### Crystals that contain antimony: effective electron mass and formation energy

Calculations with PBE in GPAW gave the effective electron mass and formation energy of the 10 crystals that contain antimony in this table.

\begin{tabular}{lrr}
\hline
crystal & electron mass (mₑ) & formation energy (eV/atom) \\
\hline
Al3Sb2As (I-4m2) & 0.107 & -0.25 \\
Al3Sb2As (P-4m2) & 0.114 & -0.25 \\
Al4Sb2AsP (P3m1) & 0.205 & -0.30 \\
Al3Ga3Sb2As4 (Cm) & 0.047 & -0.32 \\
Al4SbAs3 (Amm2) & 0.109 & -0.38 \\
Na2SbH2I (Pm) & 0.114 & -0.40 \\
KSbN2O8 (R-3) & 0.866 & -0.45 \\
K6BiSbS8 (Cm) & 0.860 & -0.85 \\
PbSbAsO6 (P312) & 0.366 & -1.30 \\
Ca4B3SbO10 (Cm) & 0.896 & -2.63 \\
\hline
\end{tabular}

Crystals with a higher formation energy mostly have a smaller effective electron mass. An exception: Al3Sb2As (P-4m2) has a higher formation energy than Al3Ga3Sb2As4 (−0.25 eV/atom against −0.32 eV/atom), and still its effective electron mass of 0.114 mₑ is larger than that of Al3Ga3Sb2As4, 0.047 mₑ. Ca4B3SbO10 has the largest effective electron mass in the table, 0.896 mₑ. Al3Ga3Sb2As4 has the smallest effective electron mass, 0.047 mₑ.